We calculated the electron affinity, ionisation energy and minimum direct gap of 8 films with (11-20) faces that contain bromine with HSE06, using VASP, and collected the results in the table below. Prior to these calculations, the structures were relaxed with PBEsol.

```
crystal           crystal structure   film  electron affinity (eV)  ionisation energy (eV)  minimum direct gap (eV)
Sn2SbBr(11-20)                P-6m2  4.3 Å                     4.1                     4.8                    0.746
KSn2AsBr2(11-20)              P-6m2  4.2 Å                     3.0                     4.8                    1.992
CaCdAsBr(11-20)               P-6m2  7.2 Å                     2.5                     5.0                    2.539
Tl2BrCl(11-20)                 R-3m  6.8 Å                     3.1                     5.8                    2.678
Cd2AsBr(11-20)                 P3m1  4.4 Å                     3.3                     6.0                    2.999
LiCuBrCl(11-20)                P3m1  7.8 Å                     2.4                     6.5                    4.117
Na3I2Br(11-20)                P-6m2  6.5 Å                     2.1                     6.6                    4.517
Li2BrCl(11-20)                 P3m1  4.0 Å                     1.7                     8.4                    6.789
```

A larger minimum direct gap was, as a rule, accompanied by a higher ionisation energy. Averaged over the 3 crystals that contain chlorine, the ionisation energy was 6.9 eV. The remaining crystals averaged 5.4 eV.